Here are lattice parameter a, elastic constant C12 and maximum zone-centre phonon frequency without LO shift for 7 crystals of space group P4/mmm that contain gold. None of these are measured. They were calculated with PBE in VASP 6.6.1.

| crystal | a (Å) | C12 (GPa) | max. phonon at Γ, no LO shift (cm⁻¹) |
|---|---|---|---|
| CsKAu2 | 4.231 | 7.1 | 115 |
| CsNaAu2 | 3.926 | 11.6 | 144 |
| NiAu2Pd | 2.894 | 144.5 | 205 |
| CsRbAu2 | 4.287 | 6.5 | 80 |
| In3Au | 3.315 | 35.9 | 97 |
| AgAu | 2.910 | 80.4 | 146 |
| La2ZnAu | 3.794 | 47.7 | 111 |

The highest elastic constant C12 in the table belongs to NiAu2Pd. The lowest belongs to CsRbAu2. As a rule, a higher elastic constant C12 comes with a smaller lattice parameter a. The rule is not strict. La2ZnAu and In3Au are one exception. The elastic constant C12 of La2ZnAu is higher (47.7 GPa against 35.9 GPa). But its lattice parameter a is larger (3.794 Å against 3.315 Å). Group the crystals. 3 of them contain caesium, with a mean elastic constant C12 of 8.4 GPa. The others give a mean of 77.1 GPa.